# Calculated minimum direct gaps for crystals of space group P-4m2

What follows are calculated minimum direct gaps for 6 crystals of space group P-4m2. I did the calculations in ABINIT at the G0W0@LDA level. Before these calculations I had relaxed the crystal structures with PBE+D3(BJ). Keep in mind that the mean atomic mass is not a computed result. It is fixed by the composition.

```
crystal  mean atomic mass (u)  minimum direct gap (eV)
MgHgCl4                    61                     4.17
CdCl2                      61                     5.18
MgHgBr4                    91                     3.44
LiAlBr4                    59                     1.64
LiAlCl4                    29                     3.64
MgHgI4                    122                     2.90
```

I get the largest minimum direct gap for CdCl2 (5.18 eV) and the smallest minimum direct gap for LiAlBr4 (1.64 eV). In this table, mean atomic mass does not follow minimum direct gap in any consistent direction. The 3 crystals that contain chlorine have a mean minimum direct gap of 4.33 eV. For the others it is 2.66 eV.